## Calculated minimum direct gap and volume per atom of crystals of space group C2/m that contain sulfur

The following minimum direct gap and volume per atom of 13 crystals of space group C2/m that contain sulfur come from calculations I ran in VASP 6.6.1 with PBE.

```
crystal     minimum direct gap (eV)  volume per atom (Å³)
SnPb5Se2S4                      0.3                  27.7
HfZnTl2S4                       1.4                  23.7
MgZn2Cd2S5                      0.8                  18.7
Zr3Hf2S10                       0.7                  19.9
SbAsTe2S                        0.5                  29.6
Rb2LaLuS4                       2.5                  28.8
ZnPb5Se2S4                      1.2                  27.5
Pb5SeS4                         0.5                  27.7
TiZnTl2S4                       0.5                  22.3
ZrZnTl2S4                       1.1                  23.8
ZnTl2SnS4                       1.0                  24.2
TaPb2AsS6                       0.6                  23.1
CdPb5Se2S4                      0.9                  27.1
```

SbAsTe2S has the largest volume per atom in the table, at 29.6 Å³, and MgZn2Cd2S5 the smallest, at 18.7 Å³. The minimum direct gap and the volume per atom do not follow each other in any clear way here.

I expect the volumes from PBE to be slightly too large and the densities therefore slightly too low.